I calculated the effective electron mass, effective hole mass and minimum direct gap of 9 crystals that contain phosphorus with mBJ in VASP, and the table below lists the results. Before these runs, the structures were relaxed with PBEsol. I took the mean atomic mass from the formula, not from the calculations.

| crystal | electron mass (mₑ) | hole mass (mₑ) | minimum direct gap (eV) | mean atomic mass (u) |
|---|---|---|---|---|
| Ga4SbAs2P (P-42m) | 0.12 | 0.18 | 1.02 | 73 |
| InP (wurtzite) | 0.13 | 0.30 | 1.71 | 73 |
| AlGaInP3 (P3m1) | 0.20 | 0.35 | 2.00 | 51 |
| Al4As3P (Amm2) | 0.34 | 0.33 | 2.15 | 45 |
| Al5As3P2 (R3m) | 0.36 | 0.37 | 2.90 | 42 |
| Al5As2P3 (R3m) | 0.37 | 0.43 | 2.87 | 38 |
| PbPS3 (P2_1/c) | 0.67 | 1.02 | 3.13 | 67 |
| BPO4 (I-4) | 0.68 | 4.98 | 10.32 | 18 |
| LiZnPSe4 (I-4) | 1.10 | 0.89 | 2.63 | 60 |

Of all rows, BPO4 shows the largest minimum direct gap, at 10.32 eV. The smallest minimum direct gap belongs to Ga4SbAs2P, at 1.02 eV. I see a tendency for the minimum direct gap to be larger where the effective hole mass is larger. One exception is LiZnPSe4: its effective hole mass is larger than that of Al5As3P2 (0.89 mₑ against 0.37 mₑ), yet its minimum direct gap is smaller (2.63 eV against 2.90 eV).